VASP was used with r2SCAN for all entries. The table holds maximum atomic spin moment and density of states near the Fermi level. It covers 13 films that contain copper. Before these calculations, the structures were relaxed. The method for that step was PBEsol.

| crystal | crystal structure | film | max. spin moment of an atom (μB) | DOS within 0.2 eV of the Fermi level (states/eV per atom) |
|---|---|---|---|---|
| Ni2Cu3(110) | I4/mmm | 5.3 Å | 0.512 | 0.814 |
| NiCu3(11-20) | R-3m | 3.7 Å | 0.695 | 0.479 |
| Ni2Cu(0001) | – | 12 Å, Cu at the surface | 0.723 | 0.998 |
| NiCu(11-20) | WC type | 8.6 Å | 0.797 | 0.725 |
| AlCoCu(110) | half-Heusler | 5.8 Å | 1.792 | 0.547 |
| CoCuAg(001) | – | 11 Å, Ag at the surface | 1.872 | 0.724 |
| AlCo2Cu2(110) | Imm2 | 6.2 Å | 1.885 | 0.562 |
| CoNi2Cu2Ir(100) | – | 12 Å, Ir at the surface | 1.927 | 0.787 |
| CoNi2Cu2Ru(100) | – | 12 Å, Ru at the surface | 1.942 | 0.737 |
| CoCu2(311) | fluorite | 4.9 Å | 2.016 | 0.464 |
| Co2NiCu2(001) | Immm | 18.6 Å | 2.048 | 0.820 |
| CoCuPt(11-20) | P3m1 | 5.3 Å | 2.095 | 0.607 |
| Nd2CuO4(100) | I4/mmm | 3.9 Å | 2.575 | 0.553 |

The density of states near the Fermi level and the maximum atomic spin moment show no clear relation in this table. Nd2CuO4(100) has the largest maximum atomic spin moment in the table, at 2.575 μB. Ni2Cu3(110) has the smallest, at 0.512 μB. 8 of the crystals contain cobalt. Their mean maximum atomic spin moment is 1.947 μB. For the others it is 1.060 μB. Compare NiCu(11-20) with CoCuAg(001). The density of states near the Fermi level is almost equal, 0.725 states/eV per atom against 0.724 states/eV per atom. The maximum atomic spin moment is not: 0.797 μB against 1.872 μB.